Listed below are 15 point defects in crystals that contain germanium with their defect formation energy and maximum gap near the Fermi level, as calculated with LDA in VASP 6.6.1.

\begin{tabular}{lrrrr}
\hline
crystal & crystal structure & defect & defect formation energy (eV) & max. gap near the Fermi level (eV) \\
\hline
Si4Ge5Sn & Cm & Si-on-Ge antisite (site 4 of 5), cell of 30 atoms & 0.05 & 0.28 \\
Si4Ge3 & R3m & Si-on-Ge antisite (site 3 of 6), cell of 42 atoms & -0.01 & 0.30 \\
SiGe & Imm2 & Si-on-Ge antisite (site 5 of 5), cell of 30 atoms & 0.03 & 0.34 \\
Ge4SN4O & Cm & Ge interstitial, cell of 31 atoms & 2.70 & 1.13 \\
Si5GeN8 & I-4 & N vacancy (next to 1 Ge and 2 Si), cell of 27 atoms & 4.71 & 1.41 \\
GeO2 & P4\_2/mnm & O vacancy, cell of 23 atoms & 5.29 & 1.44 \\
GeSnO4 & Cmmm & O vacancy (next to 1 Ge and 2 Sn), cell of 23 atoms & 4.38 & 1.51 \\
Si2GeN4 & Pm & N vacancy (site 4 of 8), cell of 27 atoms & 5.95 & 1.52 \\
ZrGe5N8 & R-3m & Zr-on-Ge antisite (4-fold site), cell of 28 atoms & -2.85 & 1.57 \\
Si9Ge3N16 & P1 & Si interstitial, cell of 29 atoms & 5.04 & 1.84 \\
SiGe2SnO8 & C2/m & Sn-on-Ge antisite, cell of 36 atoms & 0.66 & 2.38 \\
Mg2TiGeO6 & R3 & Ge vacancy, cell of 39 atoms & 11.55 & 2.91 \\
Ge2SiN4 & Pm & Ge-on-Si antisite (site 2 of 2), cell of 28 atoms & 2.38 & 3.07 \\
Si3Ge3N8 & P-6 & Si-on-Ge antisite, cell of 28 atoms & -2.49 & 3.42 \\
SiGeO4 & Pc & Ge-on-Si antisite, cell of 24 atoms & 3.63 & 4.20 \\
\hline
\end{tabular}

The maximum gap near the Fermi level ranged from 0.28 eV for the Si-on-Ge antisite in Si4Ge5Sn to 4.20 eV for the Ge-on-Si antisite in SiGeO4. Sorting the crystals by defect formation energy left their values of maximum gap near the Fermi level without any clear pattern. Only neutral defects were considered, and the energies assumed exchange of atoms with the pure elements.